Crystals of space group Fdd2 and their band gap and volume per atom

The table lists band gap and volume per atom for 14 crystals of space group Fdd2. All values were calculated with r2SCAN in the unnamed code.

| crystal | band gap (eV) | volume per atom (Å³) |
|---|---|---|
| WMo3N4 | 0.00 | 10.0 |
| Co4BC | 0.00 | 9.0 |
| WSiGe | 0.00 | 14.2 |
| TiSiGe | 0.00 | 14.9 |
| MoSiGe | 0.00 | 14.2 |
| PdPtSi4 | 0.00 | 15.9 |
| Ba3P4 | 0.69 | 30.4 |
| Ag2O3 | 0.72 | 12.5 |
| Ag2S3 | 1.24 | 23.6 |
| Au2O3 | 1.30 | 13.2 |
| NaBiS2 | 1.51 | 24.0 |
| Bi2O3 | 2.46 | 17.8 |
| NaLiH4N2 | 2.74 | 9.3 |
| RbPH2O4 | 6.03 | 13.3 |

No clear trend links band gap to volume per atom in this set. The 4 crystals that contain oxygen have a mean band gap of 2.63 eV, the others one of 0.62 eV.